### Mean nearest-neighbour distance and density of states near the Fermi level of crystals that contain platinum

The table lists mean nearest-neighbour distance and density of states near the Fermi level for 8 crystals that contain platinum. All values were calculated with r2SCAN in VASP 6.6.1.

| crystal | structure | mean nearest-neighbour distance (Å) | DOS within 0.2 eV of the Fermi level (states/eV per atom) |
|---|---|---|---|
| Hg4Pt | Im-3m | 2.7298 | 0.182 |
| Nb3Pt3Si2GeSn | Pm | 2.5201 | 0.384 |
| Pt4Si3Ge3 | P-6m2 | 2.5056 | 0.319 |
| Al4CuPt | I422 | 2.5606 | 0.363 |
| AlPtW6 | Pm-3 | 2.5277 | 0.378 |
| NiPd3Pt2Si3 | Pm | 2.3904 | 0.206 |
| YbPt5 | P6/mmm | 2.7339 | 0.554 |
| Pt2SeO | P4/mmm | 2.4433 | 0.574 |

The mean nearest-neighbour distance of YbPt5 is the largest here, at 2.7339 Å. That of NiPd3Pt2Si3 is the smallest, at 2.3904 Å. Density of states near the Fermi level and mean nearest-neighbour distance show no clear relation in this table.